# Results for crystals of space group I-42m that contain sulfur: effective hole mass, volume per atom and lattice parameter c

Listed below are 9 crystals of space group I-42m that contain sulfur together with their effective hole mass, volume per atom and lattice parameter c. Each value is the result of an HSE06 calculation performed in VASP 6.6.1.

```
crystal    hole mass (mₑ)  volume per atom (Å³)    c (Å)
Zn2AlAgS4            0.70                20.608  10.6567
Zn2GaAgS4            0.63                20.777  10.6813
Be2GaCuS4            0.55                16.464  10.2258
InCd2CuS4            0.52                23.615  11.5505
GaCd2AuS4            0.53                23.362  11.2067
GaAgHg2S4            0.41                23.856  11.1501
Zn2GaCuS4            0.56                19.438  10.6798
GaCd2AgS4            0.59                23.659  11.0974
Cu2HgSiS4            0.54                19.507  10.4243
```

- No crystal in the table exceeds the volume per atom of GaAgHg2S4, which is 23.856 Å³, and none falls below that of Be2GaCuS4, which is 16.464 Å³.
- In general, the lattice parameter c is larger where the volume per atom is larger, with some exceptions.
- One departure from the trend concerns GaAgHg2S4 and InCd2CuS4. With a volume per atom of 23.856 Å³, GaAgHg2S4 lies above InCd2CuS4 at 23.615 Å³, but its lattice parameter c, 11.1501 Å, is smaller than that of InCd2CuS4, 11.5505 Å.
- For the 3 crystals that contain cadmium, the volume per atom averages 23.545 Å³. The corresponding figure for the other crystals is 20.108 Å³.